## Density and mean nearest-neighbour distance of crystals that contain sulfur

For 11 crystals that contain sulfur, the density and mean nearest-neighbour distance listed here come from calculations with vdW-DF-C09, carried out in SIESTA. The mean atomic mass shown alongside follows from the formula alone and is not a calculated result.

| crystal | density (g/cm³) | mean atomic mass (u) | mean nearest-neighbour distance (Å) |
|---|---|---|---|
| Ge2TeS3 (P3m1) | 4.746 | 61.51 | 2.552 |
| W4Te5S3 (Cm) | 9.169 | 122.46 | 2.548 |
| TiPtSe2S2 (C2/m) | 6.458 | 77.50 | 2.468 |
| MoSeS (R3m) | 6.158 | 68.99 | 2.458 |
| GeSnTeS (P4/mmm) | 5.540 | 87.75 | 2.925 |
| Bi4Se3S3 (P2/m) | 7.093 | 116.90 | 2.840 |
| CdSn3S4 (C2/m) | 5.276 | 74.60 | 2.634 |
| ZnSnS2 (P4/mmm) | 5.109 | 62.05 | 2.716 |
| SnPb4S5 (R-3m) | 7.097 | 110.78 | 2.952 |
| NiAsS (Immm) | 5.646 | 55.23 | 2.294 |
| TaWTe3S (P3m1) | 9.182 | 129.94 | 2.676 |

Broadly speaking, a higher mean atomic mass goes hand in hand with a higher density in this table. Not every crystal follows suit. Although GeSnTeS exceeds MoSeS in mean atomic mass, with 87.75 u against 68.99 u, its density of 5.540 g/cm³ is lower than that of MoSeS, which is 6.158 g/cm³. Although its atoms are heavier, GeSnTeS is less dense than MoSeS. The reason is simply that they take up more room, with a volume per atom of 26.3 Å³ compared with 18.6 Å³. At one end of the range stands TaWTe3S, whose density of 9.182 g/cm³ is the highest here. At the other end is Ge2TeS3, with 4.746 g/cm³.